Computed values of distance to the site's neighbours and change in volume per atom: point defects in crystals that contain molybdenum

Calculations with LDA in VASP gave the distance to the site's neighbours and change in volume per atom shown here for 12 point defects in crystals that contain molybdenum.

| crystal | crystal structure | defect | mean distance to neighbours (Å) | change in volume (%) |
|---|---|---|---|---|
| Mo3Si5C8 | P3m1 | 12.5% N | 1.924 | -1.7 |
| MoSeS | P-3m1 | 12.5% N, −3% biaxial strain in the (0001) plane | 1.968 | -1.1 |
| CrMoN2 | P3m1 | 25% Mn | 2.022 | 0.1 |
| WMo3N4 | P-3m1 | 6.25% O | 2.199 | 0.3 |
| Ba2CaMoO6 | I4/m | 16.7% F | 2.210 | 2.2 |
| HfMoCO | P3m1 | 25% Nb | 2.267 | -1.0 |
| Ru5Mo | P-6m2 | 20% Co | 2.586 | -3.4 |
| KMo3S3 | P6_3/m | 16.7% W | 2.599 | 0.3 |
| W2MoSi6 | C222 | Ta-doped, cell of 36 atoms | 2.619 | 0.6 |
| Al5AgWMo | P4/mmm | In-doped, cell of 32 atoms | 2.783 | 0.7 |
| TiMoSi2 | Pmm2 | In-doped, cell of 32 atoms | 2.826 | 1.6 |
| MoSe2 | P6_3/mmc | 25% La | 2.904 | 7.7 |

Across the table, the change in volume per atom ranges from -3.4 % for Ru5Mo with 20% Co to 7.7 % for MoSe2 with 25% La. Crystals with a larger change in volume per atom tend to have a larger distance to the site's neighbours. The tendency does not hold in every case. Compare CrMoN2 with 25% Mn and Ru5Mo with 20% Co: the former has the larger change in volume per atom (0.1 % against -3.4 %), but its distance to the site's neighbours is smaller (2.022 Å against 2.586 Å).